**Mean nearest-neighbour distance and band gap for a set of films with (10-10) faces that contain mercury**

Here you find 6 films with (10-10) faces that contain mercury with their mean nearest-neighbour distance and band gap, all calculated with PBE using Quantum ESPRESSO.

| crystal | crystal structure | film | mean nearest-neighbour distance (Å) | band gap (eV) |
|---|---|---|---|---|
| NaHg2(10-10) | P6/mmm | 17.9 Å | 3.1416 | 0.00 |
| Na3In2Hg4(10-10) | – | 14 Å, In at the surface | 3.0981 | 0.00 |
| Na3Ag2Hg4(10-10) | – | 14 Å, Ag at the surface | 3.0061 | 0.00 |
| Na3Al2Hg4(10-10) | – | 14 Å, Al at the surface | 2.9793 | 0.00 |
| HgTe(10-10) | P3_121 | 6.8 Å | 2.7562 | 0.60 |
| HgS(10-10) | wurtzite | 3.7 Å | 2.4947 | 0.88 |

In most cases, the crystals whose band gap is larger are those whose mean nearest-neighbour distance is smaller. No crystal in the table has a mean nearest-neighbour distance above that of NaHg2(10-10) (3.1416 Å) or below that of HgS(10-10) (2.4947 Å).